**Table of band gap, volume per atom and effective electron mass for crystals of space group C2**

The band gap, volume per atom and effective electron mass of 16 crystals of space group C2 were obtained from PBEsol calculations run in VASP 6.6.1, and the results are tabulated here. The column of mean atomic mass was derived from the formulas alone.

\begin{tabular}{lrrrr}
\hline
crystal & band gap (eV) & volume per atom (Å³) & mean atomic mass (u) & electron mass (mₑ) \\
\hline
Mg2Cd3HgTe6 & 0.856 & 33.994 & 112.7 & 0.080 \\
GeSn3Se8 & 1.099 & 29.550 & 88.4 & 0.173 \\
Al2GaIn2As5 & 0.667 & 24.801 & 72.8 & 0.046 \\
ZrSnSe2S2 & 0.926 & 29.249 & 72.0 & 0.683 \\
Sn2SeS3 & 1.505 & 28.326 & 68.8 & 0.259 \\
Cd4P6ICl & 1.083 & 22.720 & 66.5 & 0.309 \\
Hf3Si3N8 & 1.721 & 11.516 & 52.3 & 0.621 \\
Ga3In2N5 & 0.641 & 12.869 & 50.9 & 0.076 \\
Ge3Sn3N8 & 0.564 & 12.901 & 49.0 & 0.124 \\
Li2Ga2TeO3 & 1.881 & 17.123 & 41.1 & 0.340 \\
Ge3SnO7 & 1.340 & 12.021 & 40.8 & 0.963 \\
ZnGe3O7 & 2.199 & 11.121 & 35.9 & 0.259 \\
MgZn2CdSi2O8 & 2.548 & 11.989 & 32.3 & 0.340 \\
LiScAs2O7 & 3.593 & 12.511 & 28.5 & 0.574 \\
Si5SnC6 & 1.300 & 11.135 & 27.6 & 0.291 \\
YSc2AlSi4O14 & 4.342 & 11.356 & 24.6 & 5.037 \\
\hline
\end{tabular}

Where the mean atomic mass was higher, the volume per atom was usually larger too. Hf3Si3N8 and Li2Ga2TeO3 went against this. With a mean atomic mass of 52.3 u, Hf3Si3N8 exceeded Li2Ga2TeO3, at 41.1 u, yet the volume per atom of Hf3Si3N8 was 11.516 Å³ and thus smaller than the 17.123 Å³ of Li2Ga2TeO3. Of the crystals in the table, Mg2Cd3HgTe6 had the largest volume per atom, at 33.994 Å³, and ZnGe3O7 the smallest, at 11.121 Å³.